# Bulk modulus, Poisson's ratio and shear modulus of crystals of space group P-43m

For 16 crystals of space group P-43m, the table gives bulk modulus, Poisson's ratio and shear modulus. The values come from LDA calculations that I run in VASP.

<table>
<tr><th>crystal</th><th>bulk modulus (GPa)</th><th>Poisson's ratio</th><th>shear modulus (GPa)</th></tr>
<tr><td>Na5Li3Te4</td><td>25</td><td>0.29</td><td>12</td></tr>
<tr><td>Mg4Te3Se</td><td>41</td><td>0.36</td><td>13</td></tr>
<tr><td>Sn3As4</td><td>45</td><td>0.27</td><td>24</td></tr>
<tr><td>Cd3HgTe4</td><td>46</td><td>0.35</td><td>15</td></tr>
<tr><td>Cd4Te3Se</td><td>49</td><td>0.36</td><td>15</td></tr>
<tr><td>Cd4TeSe3</td><td>54</td><td>0.37</td><td>15</td></tr>
<tr><td>Cd3HgSe4</td><td>58</td><td>0.38</td><td>16</td></tr>
<tr><td>Ge3As4</td><td>58</td><td>0.26</td><td>33</td></tr>
<tr><td>In4As3P</td><td>62</td><td>0.30</td><td>28</td></tr>
<tr><td>Si3As4</td><td>68</td><td>0.24</td><td>43</td></tr>
<tr><td>Ga4SbAs3</td><td>69</td><td>0.25</td><td>41</td></tr>
<tr><td>Ga3InAs4</td><td>70</td><td>0.27</td><td>39</td></tr>
<tr><td>In4PN3</td><td>118</td><td>0.33</td><td>44</td></tr>
<tr><td>Ga4PN3</td><td>157</td><td>0.27</td><td>85</td></tr>
<tr><td>SiSn3C4</td><td>162</td><td>0.23</td><td>106</td></tr>
<tr><td>Si3SnC4</td><td>203</td><td>0.20</td><td>152</td></tr>
</table>

Cd3HgSe4 has the highest Poisson's ratio in the table, 0.38, and Si3SnC4 the lowest, 0.20. I see a tendency for the Poisson's ratio to be lower in crystals whose shear modulus is higher. Cd3HgSe4 and Na5Li3Te4 go against this: Cd3HgSe4 has the higher shear modulus (16 GPa against 12 GPa), yet its Poisson's ratio is higher, 0.38 against 0.29.